### Table of maximum atomic spin moment and change in volume per atom for point defects in crystals that contain nickel

The maximum atomic spin moment and change in volume per atom shown here were obtained from r2SCAN calculations in VASP for 15 point defects in crystals that contain nickel.

| crystal | crystal structure | defect | max. spin moment of an atom (μB) | change in volume (%) |
|---|---|---|---|---|
| BaNiO2 | Cmcm | 25% Al | 0.490 | 0.56 |
| AlNi7 | Fm-3m | Zn-doped, cell of 32 atoms | 0.756 | −0.02 |
| Al4CoNi3 | Pmmm | 16.7% Ag | 0.943 | 5.15 |
| Sr2NiMoO6 | I4/m | 16.7% N | 0.944 | −2.41 |
| Ni2Pd | Immm | 25% Pt | 0.980 | 7.80 |
| NiMoSi | half-Heusler | As-doped, cell of 24 atoms | 1.472 | 0.68 |
| RbNiCl3 | P6_3/mmc | Sb-doped, cell of 30 atoms | 1.523 | 4.45 |
| NiMoO4 | P2/c | Al-doped, cell of 24 atoms | 1.561 | −1.80 |
| Rb2ZnNiCl6 | P-3m1 | K-doped, cell of 30 atoms | 1.576 | −0.71 |
| Ba6Ni5O15 | R32 | Au-doped, cell of 26 atoms | 1.607 | 3.71 |
| CoNi3B2 | Fmm2 | 16.7% Fe | 2.619 | 0.39 |
| ScNi2 | cubic Laves | Fe-doped, cell of 24 atoms | 2.725 | 0.92 |
| Al3NiPt | P3m1 | Mn-doped, cell of 30 atoms | 3.352 | 1.57 |
| MnFeCo3Ni3 | P4mm | 8.33% Pd | 3.523 | 1.53 |
| MnAl2Ni3 | P4/mmm | Pd-doped, cell of 24 atoms | 3.825 | 1.88 |

Of all the crystals in the table, Pd-doped MnAl2Ni3 had the largest maximum atomic spin moment (3.825 μB), and BaNiO2 with 25% Al had the smallest maximum atomic spin moment (0.490 μB). The change in volume per atom and the maximum atomic spin moment did not appear to be related in any clear way.